The effective hole mass and band gap of 15 crystals that contain sodium, calculated at the LDA level with SIESTA 5.4.2, are listed in the table. The crystal structures were not relaxed in these calculations but taken from a prior relaxation with PBEsol.

| crystal | structure | hole mass (mₑ) | band gap (eV) |
|---|---|---|---|
| Ba4NaBi3O | I4/mcm | 0.582 | 0.313 |
| NaLiAs2Se4 | Cm | 0.442 | 0.521 |
| NaTlO2 | R-3m | 1.110 | 0.612 |
| NaTlO | P6_3mc | 1.523 | 0.822 |
| Na2Cd3Se2S2 | Cmm2 | 0.338 | 0.979 |
| Na3LiS4 | P-6m2 | 0.758 | 0.982 |
| NaAgCl2 | P-3m1 | 1.299 | 1.582 |
| NaAgCl2 | P3m1 | 1.313 | 1.941 |
| NaLiTe | Pnma | 0.442 | 2.249 |
| Na2CrO4 | Cmcm | 3.237 | 2.774 |
| Na6AsPO8 | P23 | 4.553 | 3.208 |
| Na3Ca2Cl7 | I4/mmm | 2.574 | 3.384 |
| Na3ZnCl5 | I4/mcm | 2.181 | 3.477 |
| Na2TaNbO6 | C2 | 2.401 | 3.817 |
| NaLiTaNbO6 | C2 | 1.832 | 3.826 |

The largest effective hole mass is found for Na6AsPO8 (4.553 mₑ), the smallest for Na2Cd3Se2S2 (0.338 mₑ). A larger band gap is generally accompanied by a larger effective hole mass, although the trend is not strict. This tendency is not followed by NaLiTe and NaTlO. Although the band gap of NaLiTe is larger (2.249 eV against 0.822 eV), its effective hole mass of 0.442 mₑ is smaller than the 1.523 mₑ of NaTlO. It should be kept in mind that such calculations do not show whether every one of these crystals can be made. Some of them exist only on paper.